Maximum atomic spin moment, mean nearest-neighbour distance, formation energy and band gap across crystals of space group R-3

What the table holds is the maximum atomic spin moment, mean nearest-neighbour distance, formation energy and band gap of 12 crystals of space group R-3, and every value comes from a rev-vdW-DF2 calculation run in VASP 6.6.1.

| crystal | max. spin moment of an atom (μB) | mean nearest-neighbour distance (Å) | formation energy (eV/atom) | band gap (eV) |
|---|---|---|---|---|
| CrCl3 | 2.84 | 2.3415 | -1.2752 | 1.603 |
| CrSiSe3 | 2.96 | 2.3546 | -0.4387 | 0.690 |
| CrSiS3 | 2.87 | 2.2178 | -0.7093 | 0.571 |
| Na2ReI6 | 2.29 | 2.8393 | -0.7974 | 0.535 |
| LiCoPO4 | 2.54 | 1.6543 | -1.9372 | 0.532 |
| Ag2ReCl6 | 2.26 | 2.4092 | -0.6465 | 0.502 |
| CrSiTe3 | 3.02 | 2.5397 | -0.1255 | 0.404 |
| Cu2ReBr6 | 2.16 | 2.3923 | -0.4669 | 0.225 |
| VCl3 | 1.85 | 2.3676 | -1.4139 | 0.000 |
| TiCl3 | 0.83 | 2.4126 | -1.7894 | 0.000 |
| MnPTe3 | 1.87 | 2.5225 | 0.0104 | 0.000 |
| CoI2O8 | 0.07 | 1.8270 | -0.3535 | 0.000 |

For CrSiS3 0.571 eV, CrSiSe3 0.690 eV, CrSiTe3 0.404 eV, where one element steps down a group, the band gap does not rise or fall consistently from one crystal to the next. There's a trend here: go to a larger maximum atomic spin moment and the band gap tends to be larger too. Take CrSiTe3 and CrCl3, though. The maximum atomic spin moment of CrSiTe3 is larger, 3.02 μB to 2.84 μB, but its band gap, at 0.404 eV, is smaller than the 1.603 eV of CrCl3. Averaging the band gap over the 4 crystals that contain chromium gives 0.817 eV. Over the others it gives 0.224 eV. Now CrCl3 and CrSiS3 are almost equal in maximum atomic spin moment, 2.84 μB and 2.87 μB, yet their band gap differs clearly, 1.603 eV against 0.571 eV.